The table below collects the maximum zone-centre phonon frequency without LO shift, density and elastic constant C11 for 8 crystals that contain aluminium, computed with PBEsol in VASP. Mean atomic mass is different: there is no calculation behind it, just the chemical formula.

| crystal | structure | mean atomic mass (u) | max. phonon at Γ, no LO shift (cm⁻¹) | density (g/cm³) | C11 (GPa) |
|---|---|---|---|---|---|
| AlB2SbP2 | P3m1 | 38.72 | 707 | 3.864 | 204.21 |
| AlGaAg2Se4 | I-4 | 78.54 | 342 | 5.393 | 79.91 |
| Al3Co | Cu3Au type | 34.97 | 408 | 4.361 | 210.64 |
| Al6MoO12 | R-3 | 23.68 | 846 | 4.339 | 381.87 |
| Al2Ga4Sb3As3 | P3m1 | 76.91 | 329 | 4.968 | 110.29 |
| Al5CuRuW | P4/mmm | 60.42 | 389 | 7.152 | 254.92 |
| Ti3Al | P6_3/mmc | 42.65 | 322 | 4.402 | 196.41 |
| AlGa2Sb3 | P3m1 | 88.62 | 320 | 5.108 | 98.34 |

If we look down the elastic constant C11 column, Al6MoO12 has the highest elastic constant C11, 381.87 GPa, while AlGaAg2Se4 has the lowest elastic constant C11, 79.91 GPa. On the whole, elastic constant C11 and mean atomic mass pull in opposite directions, in the sense that crystals whose elastic constant C11 is higher mostly have a lower mean atomic mass. Not every pair fits. With 254.92 GPa, Al5CuRuW has a higher elastic constant C11 than AlB2SbP2 (204.21 GPa), and still its mean atomic mass of 60.42 u is higher than that of AlB2SbP2, 38.72 u. On average, the 3 crystals that contain gallium come to an elastic constant C11 of 96.18 GPa, while the remaining crystals average 249.61 GPa.

Here the calculations say nothing about whether each crystal can be made. Some of them exist only on paper.